# Results for films with (110) faces: mean nearest-neighbour distance, electron affinity, band gap and ionisation energy

Each of the 8 films with (110) faces below is given with its mean nearest-neighbour distance, electron affinity, band gap and ionisation energy. These were calculated with LDA in GPAW 26.7.0.

<table>
<tr><th>crystal</th><th>crystal structure</th><th>film</th><th>mean nearest-neighbour distance (Å)</th><th>electron affinity (eV)</th><th>band gap (eV)</th><th>ionisation energy (eV)</th></tr>
<tr><td>SrF2(110)</td><td>fluorite</td><td>12.0 Å</td><td>2.408</td><td>1.06</td><td>5.760</td><td>6.8</td></tr>
<tr><td>CsCl(110)</td><td>CsCl type</td><td>11.2 Å</td><td>3.401</td><td>1.13</td><td>4.537</td><td>5.7</td></tr>
<tr><td>BeSe(110)</td><td>zinc blende</td><td>3.6 Å</td><td>2.112</td><td>3.19</td><td>3.272</td><td>6.5</td></tr>
<tr><td>AgGaS2(110)</td><td>I-42d</td><td>5.9 Å</td><td>2.279</td><td>4.56</td><td>1.638</td><td>6.2</td></tr>
<tr><td>BaS(110)</td><td>rock salt</td><td>13.3 Å</td><td>3.033</td><td>2.40</td><td>1.627</td><td>4.0</td></tr>
<tr><td>GaP(110)</td><td>–</td><td>8 Å, P at the surface</td><td>2.331</td><td>4.45</td><td>1.102</td><td>5.6</td></tr>
<tr><td>Sc2InN3(110)</td><td>I4/mmm</td><td>4.5 Å</td><td>2.133</td><td>3.18</td><td>1.091</td><td>4.3</td></tr>
<tr><td>InAlN2(110)</td><td>I-42d</td><td>8.2 Å</td><td>1.900</td><td>4.53</td><td>0.974</td><td>5.5</td></tr>
</table>

In general, the higher the ionisation energy, the larger the band gap. This does not hold for InAlN2(110) and BaS(110). InAlN2(110) has the higher ionisation energy of the two, 5.5 eV against 4.0 eV. Its band gap of 0.974 eV is smaller than the 1.627 eV of BaS(110).

For ionisation energy, CsCl(110) and GaP(110) are close, at 5.7 eV and 5.6 eV. For band gap they are far apart, at 4.537 eV and 1.102 eV. The band gap is largest for SrF2(110) (5.760 eV) and smallest for InAlN2(110) (0.974 eV).